For 19 crystals of two elements, the minimum direct gaps were determined by calculation. The method was LDA and the code was VASP 6.6.1. The geometries used here were obtained from earlier relaxations with r2SCAN. The mean atomic mass requires no calculation, as it is fixed by the chemical formula.

\begin{tabular}{lrrr}
\hline
crystal & structure & minimum direct gap (eV) & mean atomic mass (u) \\
\hline
Na3P & P6\_3/mmc & 0.387 & 25.0 \\
Mg2Si & antifluorite & 1.793 & 25.6 \\
TiO2 & rutile & 1.768 & 26.6 \\
GeO2 & P6\_222 & 3.295 & 34.9 \\
ZrO2 & Pbca & 3.707 & 41.1 \\
NbO2 & I4\_1/a & 0.453 & 41.6 \\
Si2Ge & Imm2 & 0.941 & 42.9 \\
Si2Ge & P3m1 & 1.115 & 42.9 \\
RuP3 & P-1 & 1.121 & 48.5 \\
SiGe & zinc blende & 1.490 & 50.4 \\
Si3Sn & C2/m & 0.485 & 50.7 \\
In2O3 & Ia-3 & 1.036 & 55.5 \\
SiGe3 & C2/m & 0.421 & 61.5 \\
HgP4 & P2\_1/c & 0.591 & 64.9 \\
SnC & wurtzite & 0.982 & 65.4 \\
HfO2 & Pbca & 4.161 & 70.2 \\
FeSe2 & Pnnm & 0.681 & 71.3 \\
PbF2 & Pnma & 4.377 & 81.7 \\
Au2O3 & Fdd2 & 1.127 & 88.4 \\
\hline
\end{tabular}

PbF2 shows the largest minimum direct gap of the set (4.377 eV). At the other end lies Na3P, with 0.387 eV. No clear relationship between the mean atomic mass and the minimum direct gap emerges from this table. HfO2 and FeSe2 have nearly the same mean atomic mass (70.2 u and 71.3 u) but clearly different values of the minimum direct gap (4.161 eV and 0.681 eV).